## Maximum zone-centre phonon frequency without LO shift, minimum optical phonon frequency and formation energy of crystals that contain titanium

Calculated maximum zone-centre phonon frequency without LO shift, minimum optical phonon frequency and formation energy of 8 crystals that contain titanium are given below. Method: optB88-vdW. Program: SIESTA.

```
crystal	structure	max. phonon at Γ, no LO shift (cm⁻¹)	min. optical phonon at Γ (cm⁻¹)	formation energy (eV/atom)
Y2TiPbO6	R32	669.8	-281.99	-3.032
TiC2O6	C222	1211.3	-115.28	-1.658
Hf2TiO6	C222	965.5	-46.43	-3.391
Ba2TiPbO6	Fm-3m	701.6	-27.43	-2.747
TiPt3	Cu3Au type	170.0	91.78	-0.876
TiNbAl6	Cmmm	370.2	154.46	-0.411
TiSiC2	R3m	732.7	167.44	-0.202
Ti2Co	antifluorite	267.0	228.59	-0.108
```

Formation energy: maximum -0.108 eV/atom (Ti2Co), minimum -3.391 eV/atom (Hf2TiO6). Crystals with a higher minimum optical phonon frequency mostly have a higher formation energy as well. Against the tendency: minimum optical phonon frequency -46.43 cm⁻¹ for Hf2TiO6 and -281.99 cm⁻¹ for Y2TiPbO6, formation energy -3.391 eV/atom and -3.032 eV/atom. The formation energy of Hf2TiO6 is thus lower despite its higher minimum optical phonon frequency. The mean formation energy is -2.707 eV/atom among the 4 crystals that contain oxygen and -0.399 eV/atom among the others. Where the table gives a negative phonon frequency, that frequency is imaginary, and the structure is not stable in this configuration.